## Minimum direct gaps calculated for crystals of three elements

Calculations with WC, run in FLEUR, gave the minimum direct gaps of 10 crystals of three elements, which are listed in the table. The crystal structures had been relaxed beforehand with PBEsol. The mean atomic mass was derived from the formula of each crystal rather than calculated.

```json
[
  {"crystal": "Pb3SeS2 (P-3m1)", "mean atomic mass (u)": 127.45, "minimum direct gap (eV)": 0.177},
  {"crystal": "WMoO6 (P4mm)", "mean atomic mass (u)": 46.97, "minimum direct gap (eV)": 0.186},
  {"crystal": "SnSiO4 (I4_1/amd)", "mean atomic mass (u)": 35.13, "minimum direct gap (eV)": 2.229},
  {"crystal": "Al5As4P (I-4)", "mean atomic mass (u)": 46.56, "minimum direct gap (eV)": 1.777},
  {"crystal": "CdHgS2 (Pmn2_1)", "mean atomic mass (u)": 94.28, "minimum direct gap (eV)": 0.185},
  {"crystal": "GePbC2 (P-4m2)", "mean atomic mass (u)": 75.96, "minimum direct gap (eV)": 0.396},
  {"crystal": "AgSbSe2 (P3m1)", "mean atomic mass (u)": 96.89, "minimum direct gap (eV)": 0.463},
  {"crystal": "In3AsP2 (Cc)", "mean atomic mass (u)": 80.22, "minimum direct gap (eV)": 0.193},
  {"crystal": "Al3AsP2 (Cc)", "mean atomic mass (u)": 36.30, "minimum direct gap (eV)": 1.570},
  {"crystal": "NaGaS2 (I4/mcm)", "mean atomic mass (u)": 39.21, "minimum direct gap (eV)": 2.554}
]
```

The mean atomic mass and the minimum direct gap mostly ran in opposite directions: crystals with a higher mean atomic mass generally showed a smaller minimum direct gap. AgSbSe2 did not follow this tendency. Its mean atomic mass was higher than that of WMoO6 (96.89 u against 46.97 u), yet its minimum direct gap was larger, at 0.463 eV against 0.186 eV. The largest minimum direct gap in the table was found for NaGaS2 (2.554 eV), the smallest minimum direct gap for Pb3SeS2 (0.177 eV).